### Calculated Poisson's ratio, Young's modulus and elastic constant C33 of crystals of three elements

This table presents the Poisson's ratio, Young's modulus and elastic constant C33 of 10 crystals of three elements. The values were computed with PET-OMat-S using UPET 0.3.1.

```
crystal,structure,Poisson's ratio,Young's modulus (GPa),C33 (GPa)
Cd2TeS,R3m,0.3653,33.52,71
BaClF,P4/nmm,0.3057,47.12,58
AlIn2As3,P3m1,0.2701,73.57,105
Al2GaAs3,P-3m1,0.3222,78.75,96
Fe2CoPd,P-6m2,0.3818,92.17,265
MnInGe,P4/nmm,0.2134,99.40,159
MnAl2Ni3,P4/mmm,0.3480,140.60,181
AlCoNi2,R-3m,0.3085,193.35,358
Ta2Nb3C5,P-6m2,0.3379,263.51,602
TiNb3Co8,P-4m2,0.2697,276.14,319
```

As a rule, those crystals whose elastic constant C33 is higher also have a Young's modulus that is higher. An exception is Cd2TeS compared with BaClF. Its elastic constant C33 is higher: 71 GPa versus 58 GPa. Its Young's modulus is lower: 33.52 GPa versus 47.12 GPa. A mean Young's modulus of 187.22 GPa is found for the 3 entries that contain cobalt, against 105.21 GPa for the rest of the table. Among the crystals in the table, TiNb3Co8 has the highest Young's modulus, at 276.14 GPa, while Cd2TeS has the lowest, at 33.52 GPa.